For 14 crystals with the bcc structure, we calculated mean nearest-neighbour distance, density and Fermi velocity with SCAN in GPAW. The results are in the table.

| crystal | mean nearest-neighbour distance (Å) | density (g/cm³) | mean Fermi velocity (×10⁵ m/s) |
|---|---|---|---|
| Ca | 3.82 | 1.551 | 4.0 |
| Sb | 3.24 | 7.727 | 15.0 |
| Bi | 3.40 | 11.468 | 14.1 |
| Ti | 2.81 | 4.663 | 3.0 |
| Pd | 2.69 | 11.793 | 5.1 |
| V | 2.58 | 6.377 | 4.1 |
| Ni | 2.39 | 9.278 | 4.3 |
| La | 3.67 | 6.057 | 3.0 |
| Tl | 3.37 | 11.554 | 12.7 |
| Ta | 2.84 | 17.053 | 6.3 |
| Zr | 3.09 | 6.674 | 4.1 |
| Fe | 2.47 | 8.025 | 4.0 |
| Ba | 4.38 | 3.522 | 3.9 |
| Nb | 2.85 | 8.661 | 5.8 |

In most cases, the crystal with the higher density also has the higher Fermi velocity. The trend fails for Pd and Sb. Pd has the higher density of the two, 11.793 g/cm³ against 7.727 g/cm³. Still, its Fermi velocity is lower, at 5.1 ×10⁵ m/s against 15.0 ×10⁵ m/s.